The table lists the mean nearest-neighbour distance and net spin moment per atom of 7 crystals of space group P3m1. The values were calculated with PW91 in VASP 6.6.1.

```
crystal   mean nearest-neighbour distance (Å)  net moment per atom (μB)
ZrHfVO6                                2.1148                       0.1
NbCrW3N5                               2.1597                       0.1
TiMoCN                                 2.1624                       0.0
VSnPbC                                 2.2363                       0.4
Co2AgRh                                2.5234                       1.0
Ni2AgRh                                2.5430                       0.5
FeNiPt                                 2.5467                       1.2
```

The mean nearest-neighbour distance ranges from 2.1148 Å for ZrHfVO6 to 2.5467 Å for FeNiPt. The net spin moment per atom and the mean nearest-neighbour distance tend to rise together. A larger net spin moment per atom usually goes with a larger mean nearest-neighbour distance. ZrHfVO6 goes against this tendency when set beside TiMoCN. Its net spin moment per atom is larger (0.1 μB against 0.0 μB). Its mean nearest-neighbour distance is smaller (2.1148 Å against 2.1624 Å).